The table lists the outward shift of the neighbours, density of states near the Fermi level and maximum shift of a host atom of 8 nitrogen vacancies, calculated with PBEsol in Quantum ESPRESSO.

```
crystal   crystal structure                                               defect  mean outward shift of neighbours (Å)  DOS within 0.4 eV of the Fermi level (states/eV per atom)  max. shift of a host atom (Å)
Ti2N               P4_2/mnm                          N vacancy, cell of 23 atoms                                 0.028                                                       0.62                           0.06
CrMoN2                 P3m1            N vacancy (site 1 of 4), cell of 31 atoms                                 0.018                                                       0.55                           0.16
MoN                  P6_3mc            N vacancy (site 2 of 2), cell of 31 atoms                                 0.030                                                       0.43                           0.10
Zr3TiN4               Pm-3m  N vacancy (next to 2 Ti and 4 Zr), cell of 31 atoms                                 0.087                                                       0.38                           0.15
TaWMo2N4               P3m1  N vacancy (next to 1 Mo and 3 Ta), cell of 31 atoms                                −0.094                                                       0.61                           0.21
TiNbCN               P4/mmm                          N vacancy, cell of 31 atoms                                 0.121                                                       0.38                           0.13
WN                NiAs type                          N vacancy, cell of 35 atoms                                −0.011                                                       0.39                           0.03
Sc3AlN                Pm-3m                          N vacancy, cell of 39 atoms                                 0.043                                                       0.53                           0.04
```

No clear trend links the density of states near the Fermi level to the maximum shift of a host atom here.